Films with (11-20) faces: band gap, electron affinity and ionisation energy

Calculations with SIESTA at the AM05 level furnish the band gap, electron affinity and ionisation energy of the 11 films with (11-20) faces collected in the following table. All structures had been relaxed beforehand at the PBE level.

\begin{tabular}{lrrrrr}
\hline
crystal & crystal structure & film & band gap (eV) & electron affinity (eV) & ionisation energy (eV) \\
\hline
Al2In3P5(11-20) & R3m & 6.1 Å & 0.7 & 4.6 & 5.29 \\
Al2BiAs(11-20) & P3m1 & 10.7 Å & 0.8 & 3.6 & 4.37 \\
Li3LaSeC(11-20) & P3m1 & 8.1 Å & 1.4 & 1.6 & 2.93 \\
Cd4SeS3(11-20) & P3m1 & 8.5 Å & 1.9 & 4.1 & 6.04 \\
TiSi3C4(11-20) & P3m1 & 6.3 Å & 1.0 & 3.6 & 4.68 \\
GaInP2(11-20) & P3m1 & 6.1 Å & 1.1 & 4.2 & 5.35 \\
Ga3SbAs2(11-20) & P3m1 & 8.4 Å & 1.0 & 3.7 & 4.70 \\
Si2GeSn(11-20) & P3m1 & 8.2 Å, H-capped & 1.3 & 3.2 & 4.54 \\
AlH3(11-20) & R-3c & 6.7 Å & 2.0 & 4.2 & 6.25 \\
AlInAs2(11-20) & R3m & 8.4 Å & 1.3 & 3.8 & 5.08 \\
Si(11-20) & R-3 & 16.5 Å, H-capped & 0.2 & 4.0 & 4.26 \\
\hline
\end{tabular}

There is a general tendency for the electron affinity to be larger in those crystals whose ionisation energy is higher. Compare TiSi3C4(11-20) with Si(11-20): the ionisation energy is higher for TiSi3C4(11-20) (4.68 eV, against 4.26 eV), whereas the electron affinity is smaller (3.6 eV, against 4.0 eV). The extremes of ionisation energy are found in AlH3(11-20) (6.25 eV) and Li3LaSeC(11-20) (2.93 eV).